### Band gap, density and volume per atom of crystals that contain oxygen

The table lists band gap, density and volume per atom for 11 crystals that contain oxygen, calculated with AM05 in Quantum ESPRESSO. The mean atomic mass is not a calculated result. It follows from the formula.

| crystal | band gap (eV) | density (g/cm³) | volume per atom (Å³) | mean atomic mass (u) |
|---|---|---|---|---|
| SiO2 (Fd-3m) | 5.607 | 1.9 | 17.2 | 20.0 |
| SiGeN2O (P2_1) | 3.770 | 3.7 | 13.0 | 28.9 |
| SrTiO3 (P4mm) | 1.874 | 5.1 | 11.9 | 36.7 |
| SrZrAl2O6 (P4/mmm) | 1.732 | 5.4 | 10.1 | 32.9 |
| SnO2 (I4_1/amd) | 1.475 | 6.0 | 13.8 | 50.2 |
| ZrO2 (P4_2/nmc) | 3.995 | 6.1 | 11.2 | 41.1 |
| YInO3 (R32) | 2.652 | 6.1 | 13.6 | 50.3 |
| MgRh2O4 (spinel) | 1.048 | 6.3 | 11.2 | 42.0 |
| Ba2TiSnO6 (Fm-3m) | 2.871 | 6.7 | 13.4 | 53.7 |
| WO3 (ReO3 type) | 0.560 | 6.9 | 13.9 | 58.0 |
| PtO (P4_2/mmc) | 0.000 | 13.8 | 12.7 | 105.5 |

Band gap ranges from 0.000 eV for PtO to 5.607 eV for SiO2. Band gap and mean atomic mass tend to move in opposite directions: where band gap is larger, mean atomic mass is mostly lower. Compare Ba2TiSnO6 and SrZrAl2O6: band gap 2.871 eV against 1.732 eV, mean atomic mass 53.7 u against 32.9 u. Here the larger band gap comes with a mean atomic mass that is higher.